### Table of lattice parameter c and effective electron mass for crystals of space group P-3m1 that contain oxygen

The table below gives the lattice parameter c and effective electron mass of 7 crystals of space group P-3m1 that contain oxygen, calculated with AM05 in VASP 6.6.1.

| crystal | c (Å) | electron mass (mₑ) |
|---|---|---|
| Ba2SrCaNb2O9 | 7.8639 | 0.917 |
| SrCa3Nb2O9 | 8.1667 | 0.880 |
| BaSrCa2Nb2O9 | 8.1672 | 0.909 |
| ScAlCu2O4 | 11.3653 | 0.603 |
| AlGaCu2O4 | 11.3691 | 0.545 |
| ScGaCu2O4 | 11.3927 | 0.474 |
| GaInCu2O4 | 11.5450 | 0.464 |

The largest effective electron mass belongs to Ba2SrCaNb2O9 (0.917 mₑ), and the smallest effective electron mass to GaInCu2O4 (0.464 mₑ). There is a general tendency for the effective electron mass to be smaller where the lattice parameter c is larger. This does not hold for BaSrCa2Nb2O9 and SrCa3Nb2O9. The lattice parameter c of BaSrCa2Nb2O9 is larger, at 8.1672 Å against 8.1667 Å, but its effective electron mass is larger, at 0.909 mₑ against 0.880 mₑ. Averaged over the 3 crystals that contain niobium, the effective electron mass is 0.902 mₑ. For the remaining crystals it is 0.521 mₑ.

It is worth keeping in mind that not all of these crystals are necessarily possible to make. Calculations like these cannot tell, and some exist only on paper.